Here we have 13 films that contain manganese. Their net spin moment per atom, density of states near the Fermi level and work function were computed with PBE, using VASP 6.6.1.

```
crystal        crystal structure                     film  net moment per atom (μB)  DOS within 0.2 eV of the Fermi level (states/eV per atom)  work function (eV)
LiMnNi(110)                    –   8 Å, Li at the surface                      1.39                                                      0.706                3.47
MnS(001)               rock salt                   20.4 Å                      2.28                                                      0.474                4.09
MnRuP2(010)               Pmc2_1                   12.2 Å                      0.18                                                      0.611                4.22
MnFeNi2(100)               I-4m2                    7.1 Å                      1.95                                                      0.995                4.32
MnSb4(110)                  C2/m                    3.9 Å                      0.79                                                      0.568                4.33
Mn3Ni2O5(001)                  –  11 Å, Ni at the surface                      1.62                                                      0.712                4.47
MnGaGe(100)               P4/nmm                    7.9 Å                      0.87                                                      0.529                4.53
MnGa(110)                 P4/mmm                   15.3 Å                      1.36                                                      0.589                4.54
MnZnPd2(110)                Pmmm                    6.7 Å                      1.12                                                      0.420                4.61
MnCoAs2(100)              Pmn2_1                    6.9 Å                      0.74                                                      0.613                4.64
MnNi3(111)            Cu3Au type                    4.1 Å                      1.42                                                      1.117                4.70
MnSn2Te6(001)                  –   8 Å, Sn at the surface                      0.32                                                      0.519                4.94
Mn2TeS(11-20)                R3m                    6.3 Å                      2.33                                                      0.474                4.95
```

There is no obvious pattern linking the density of states near the Fermi level to the net spin moment per atom in these results. The net spin moment per atom runs from 0.18 μB for MnRuP2(010) up to 2.33 μB for Mn2TeS(11-20).